The density and mean nearest-neighbour distance below were calculated for 9 crystals that contain platinum with MACE-MPA-0, using MACE. Mean atomic masses come from the formulas, not from the calculations.

```
crystal             density (g/cm³)  mean atomic mass (u)  mean nearest-neighbour distance (Å)
CoPt2RuSi4 (Pm)                 9.7                  82.8                                2.368
NiPd3Pt4Si8 (Pm)                9.8                  86.4                                2.416
HfCoPtSi2 (I-4m2)              11.2                  97.7                                2.436
Al2Ni2CuPt (P-4m2)              7.6                  71.7                                2.450
Ni3Pt (P-6m2)                  12.3                  92.8                                2.512
AlCuPt2 (P4/mmm)               14.2                 120.2                                2.662
MnCoPdPt (Pmm2)                12.2                 103.8                                2.679
Lu2CoPtSb2 (R3m)               10.8                 141.2                                2.718
ScPt (CsCl type)               11.1                 120.0                                2.854
```

- ScPt has the largest mean nearest-neighbour distance in the table, 2.854 Å, and CoPt2RuSi4 the smallest mean nearest-neighbour distance, 2.368 Å.
- In most cases, a crystal with a larger mean nearest-neighbour distance also has a higher mean atomic mass.
- Al2Ni2CuPt goes against this: its mean nearest-neighbour distance is larger than that of NiPd3Pt4Si8 (2.450 Å against 2.416 Å), yet its mean atomic mass is lower (71.7 u against 86.4 u).